The table lists mean nearest-neighbour distance and minimum direct gap for 7 films with (0001) faces that contain oxygen, calculated with PBE in GPAW.

```
crystal,crystal structure,film,mean nearest-neighbour distance (Å),minimum direct gap (eV)
In2O3(0001),R-3c,4.9 Å,2.047,1.148
Rh2O3(0001),R-3c,9.4 Å,1.998,0.440
InCu3O2(0001),R-3m,6.5 Å,1.945,0.905
Ge5S4O6(0001),–,"10 Å, S at the surface",1.892,1.897
Si2SeO3(0001),–,"7 Å, Se at the surface",1.711,2.354
Si2SO3(0001),–,"7 Å, S at the surface",1.687,2.826
SiO2(0001),P3_221,7.3 Å,1.601,3.518
```

Of all entries, In2O3(0001) has the largest mean nearest-neighbour distance, 2.047 Å, and SiO2(0001) the smallest mean nearest-neighbour distance, 1.601 Å. Crystals with a larger minimum direct gap mostly have a smaller mean nearest-neighbour distance, with some exceptions. One exception: the minimum direct gap of In2O3(0001) is larger than that of Rh2O3(0001), 1.148 eV against 0.440 eV, yet its mean nearest-neighbour distance, 2.047 Å, is larger than 1.998 Å.